Calculated maximum gap near the Fermi level and change in volume per atom of indium-doped crystals

The table below gathers 11 indium-doped crystals and gives their maximum gap near the Fermi level and change in volume per atom, all calculated with rev-vdW-DF2 in VASP.

```
crystal     crystal structure                                                              defect  max. gap near the Fermi level (eV)  change in volume (%)
WMoS4                   P-6m2                                          In-doped, cell of 24 atoms                               0.504                  3.17
HfTiS4                   P3m1                                          In-doped, cell of 24 atoms                               0.378                  1.69
Mg2Al2Se5               P-3m1                                          In-doped, cell of 36 atoms                               0.938                  1.38
CdH2O2                  P-3m1  In-doped, +1% biaxial strain in the (0001) plane, cell of 30 atoms                               1.179                  1.28
ScGe2SbTe5               P3m1                                          In-doped, cell of 36 atoms                               0.220                  0.81
Ge4Se3S                    Pm                                          In-doped, cell of 32 atoms                               0.420                  0.41
SnSe2               CdI2 type  In-doped, −1% biaxial strain in the (0001) plane, cell of 27 atoms                               0.373                 −0.27
BaSnF4                 P4/nmm                                          In-doped, cell of 24 atoms                               1.860                 −0.54
SnCl2                    Pnma                                          In-doped, cell of 24 atoms                               1.695                 −0.60
HfSnS4                   P3m1                                          In-doped, cell of 24 atoms                               0.825                 −0.74
ZrSnSe2S2                P3m1                                          In-doped, cell of 36 atoms                               0.324                 −1.51
```

The largest maximum gap near the Fermi level in the table belongs to In-doped BaSnF4, at 1.860 eV, while In-doped ScGe2SbTe5 sits at the other end with 0.220 eV. Comparing the change in volume per atom with the maximum gap near the Fermi level reveals no obvious pattern among these crystals. The 5 crystals in the table that contain sulfur have a mean maximum gap near the Fermi level of 0.490 eV, compared with 1.044 eV for the rest.